Here we look at 10 crystals that contain aluminium. Their band gaps were calculated in GPAW with WC, and the table below shows the results. All calculations start from structures that were relaxed with r2SCAN in a previous step. The mean atomic mass is included for comparison. It follows from the formula rather than from any calculation.

```
crystal        structure  mean atomic mass (u)  band gap (eV)
Al2GaIn5Sb2P6         Pm                    70            0.0
Al5Ga3As4P4           Cm                    48            0.4
GaAlN2            Pca2_1                    31            3.0
Zn3Al2N4            C2/c                    34            1.3
Al3NiPt             P3m1                    67            0.0
AlW2C           P6_3/mmc                   102            0.0
Al2GaAs3           I-4m2                    58            1.2
V2AlC           P6_3/mmc                    35            0.0
Sc3Al2InN6            Cm                    32            1.2
NbAlSiGeO8         I-4m2                    29            3.3
```

If we split the table into the 3 crystals that contain nitrogen and the remaining ones, the mean band gap is 1.8 eV for the first group and 0.7 eV for the second. As a rule, though not without exceptions, the crystals whose mean atomic mass is higher are those whose band gap is smaller. You can see an exception in Al2GaAs3 and V2AlC: Al2GaAs3 has the higher mean atomic mass of the two, 58 u compared with 35 u, and still its band gap (1.2 eV) is larger than that of V2AlC (0.0 eV).